Data set on crystals that contain nickel: density of states near the Fermi level and density

For 13 crystals that contain nickel, the density of states near the Fermi level and density were computed with LDA using VASP 6.6.1, and the results are collected in the following table.

| crystal | DOS within 0.2 eV of the Fermi level (states/eV per atom) | density (g/cm³) |
|---|---|---|
| Co2NiPdGe4 (Pm) | 0.384 | 8.93 |
| Al6NiCu (P-6m2) | 0.496 | 4.06 |
| Ni3Sn2Sb2 (Cm) | 0.401 | 8.98 |
| Al4NiPt3 (R3) | 0.185 | 11.42 |
| LiGaNi (P-62m) | 0.408 | 6.34 |
| NiMo (P4/mmm) | 1.107 | 10.28 |
| InNiAu (P3m1) | 0.489 | 13.30 |
| TaMnAlNi (F-43m) | 0.752 | 10.54 |
| NiMo2 (fluorite) | 1.243 | 9.23 |
| NiPtSi2 (Pmc2_1) | 0.237 | 9.79 |
| NiGe (P6/mmm) | 0.601 | 8.12 |
| V3Ni (Pm-3n) | 1.455 | 7.36 |
| Ni2Cu5 (R-3m) | 0.523 | 9.71 |

The lowest density was calculated for Al6NiCu, 4.06 g/cm³, whereas InNiAu reaches the highest density in the set, 13.30 g/cm³. The densities of states near the Fermi level and densities in the table show no consistent connection. Al6NiCu and InNiAu have nearly the same density of states near the Fermi level (0.496 states/eV per atom and 0.489 states/eV per atom) but clearly different densities (4.06 g/cm³ and 13.30 g/cm³). With LDA, slightly smaller volumes than measured are typically obtained, which leads to slightly high densities.